Calculations with PBEsol0 in the unnamed plane-wave code supply the gap between filled and empty levels and change in volume per atom of 6 point defects in crystals that contain oxygen, which the following table sets side by side.

```
crystal    crystal structure                      defect  gap between filled and empty levels (eV)  change in volume (%)
BaZrO3      cubic perovskite  As-doped, cell of 40 atoms                                      1.86                   3.4
Ti3PbO7               P2_1/m  Sn-doped, cell of 44 atoms                                      3.34                  -0.4
BaBiO3                  C2/m                      25% As                                      2.44                  -6.1
BaO                NiAs type  As-doped, cell of 48 atoms                                      2.01                   3.4
CaHf2PbO6               Imm2  Sr-doped, cell of 40 atoms                                      5.19                   0.7
CaGe2O5                 Pbam  Se-doped, cell of 32 atoms                                      3.47                   6.0
```

Knowing the gap between filled and empty levels of a crystal here tells us little about its change in volume per atom. No crystal here has a gap between filled and empty levels above that of Sr-doped CaHf2PbO6, 5.19 eV, and none falls below that of As-doped BaZrO3, 1.86 eV. The 3 crystals that contain barium have a mean gap between filled and empty levels of 2.10 eV, while the others average 4.00 eV.